# Table of band gap and mean nearest-neighbour distance, crystals that contain tin

Calculated band gap and mean nearest-neighbour distance for 8 crystals that contain tin follow. Method: r2SCAN, program: unnamed code.

```
crystal      structure  band gap (eV)  mean nearest-neighbour distance (Å)
InAu2Sn          P-3m1           0.00                               2.8263
Ba2ZrSnO6        Fm-3m           4.79                               2.2483
Ge3Sn3N8          Imm2           0.93                               1.9929
MgSn2O3           P3m1           1.53                               2.0951
LuPd2Sn        Heusler           0.00                               2.8861
SnC        zinc blende           0.97                               2.1862
Si5Ge6Sn          P3m1           0.00                               2.4238
NiPd5Sn8            P1           0.00                               2.6915
```

The table shows band gap falling as mean nearest-neighbour distance rises. Crystals with a larger mean nearest-neighbour distance mostly have a smaller band gap. The tendency does not hold for Ba2ZrSnO6 and Ge3Sn3N8. Despite a larger mean nearest-neighbour distance (2.2483 Å against 1.9929 Å), Ba2ZrSnO6 has a larger band gap, 4.79 eV against 0.93 eV. The largest mean nearest-neighbour distance in the table belongs to LuPd2Sn (2.8861 Å), the smallest to Ge3Sn3N8 (1.9929 Å).